**A table of point defects in crystals that contain titanium with their distance to the site's neighbours, change in volume per atom, maximum gap near the Fermi level and maximum atomic spin moment**

We start from a table of 6 point defects in crystals that contain titanium. The columns give the distance to the site's neighbours, change in volume per atom, maximum gap near the Fermi level and maximum atomic spin moment, which were obtained from PBE calculations run in Quantum ESPRESSO 7.5.

```json
[
  {"crystal": "HfTiO4", "crystal structure": "Pmma", "defect": "6.25% N", "mean distance to neighbours (Å)": 2.1454, "change in volume (%)": 1.0, "max. gap near the Fermi level (eV)": 0.554, "max. spin moment of an atom (μB)": 0.6},
  {"crystal": "BaSrTi2O6", "crystal structure": "I4mm", "defect": "4.17% As", "mean distance to neighbours (Å)": 2.4752, "change in volume (%)": 13.0, "max. gap near the Fermi level (eV)": 0.597, "max. spin moment of an atom (μB)": 0.3},
  {"crystal": "SrTi2PbO6", "crystal structure": "Pmm2", "defect": "8.33% N", "mean distance to neighbours (Å)": 1.9741, "change in volume (%)": 1.1, "max. gap near the Fermi level (eV)": 1.118, "max. spin moment of an atom (μB)": 0.5},
  {"crystal": "HfTiSi2O8", "crystal structure": "I-4m2", "defect": "N-doped, cell of 36 atoms", "mean distance to neighbours (Å)": 1.7335, "change in volume (%)": 0.6, "max. gap near the Fermi level (eV)": 1.153, "max. spin moment of an atom (μB)": 0.5},
  {"crystal": "BaTiO3", "crystal structure": "Amm2", "defect": "5.56% Cl", "mean distance to neighbours (Å)": 2.4219, "change in volume (%)": 4.8, "max. gap near the Fermi level (eV)": 1.948, "max. spin moment of an atom (μB)": 0.2},
  {"crystal": "ZrTiO4", "crystal structure": "Pmn2_1", "defect": "V-doped, cell of 24 atoms", "mean distance to neighbours (Å)": 1.8999, "change in volume (%)": -0.7, "max. gap near the Fermi level (eV)": 2.474, "max. spin moment of an atom (μB)": 0.7}
]
```

If we sort by change in volume per atom, BaSrTi2O6 with 4.17% As comes out on top with 13.0 % and V-doped ZrTiO4 ends up last with −0.7 %. There is a clear tendency here: where the distance to the site's neighbours is larger, the change in volume per atom is usually larger too. An exception appears with HfTiO4 with 6.25% N and SrTi2PbO6 with 8.33% N. Although HfTiO4 with 6.25% N has the larger distance to the site's neighbours (2.1454 Å against 1.9741 Å), its change in volume per atom of 1.0 % is smaller than the 1.1 % of SrTi2PbO6 with 8.33% N.